Log entry: elastic constant C44, lattice parameter a and elastic constant C12 of crystals of the CsCl type

This entry collects elastic constant C44, lattice parameter a and elastic constant C12 of 13 crystals of the CsCl type. We calculated everything with revPBE, using SIESTA 5.4.2.

| crystal | C44 (GPa) | a (Å) | C12 (GPa) |
|---|---|---|---|
| RuSi | 68.2 | 2.95 | 121 |
| ZnCu | 121.8 | 2.97 | 138 |
| AlRu | 124.5 | 3.01 | 142 |
| FeMo | 107.5 | 3.03 | 186 |
| GaRu | 99.9 | 3.05 | 136 |
| TiRu | 87.3 | 3.10 | 111 |
| ZnAu | 55.2 | 3.18 | 118 |
| WMo | 120.7 | 3.19 | 179 |
| LiHg | 38.8 | 3.30 | 28 |
| TaNb | 46.9 | 3.33 | 149 |
| MoSb | 76.2 | 3.36 | 101 |
| YZn | 47.7 | 3.59 | 53 |
| LaHg | 27.3 | 3.91 | 48 |

Roughly speaking, lattice parameter a runs against elastic constant C44: a higher elastic constant C44 mostly goes with a smaller lattice parameter a. Not every pair follows it. For WMo the elastic constant C44 is 120.7 GPa and for RuSi it is 68.2 GPa, but the lattice parameter a of WMo (3.19 Å) is larger than that of RuSi (2.95 Å).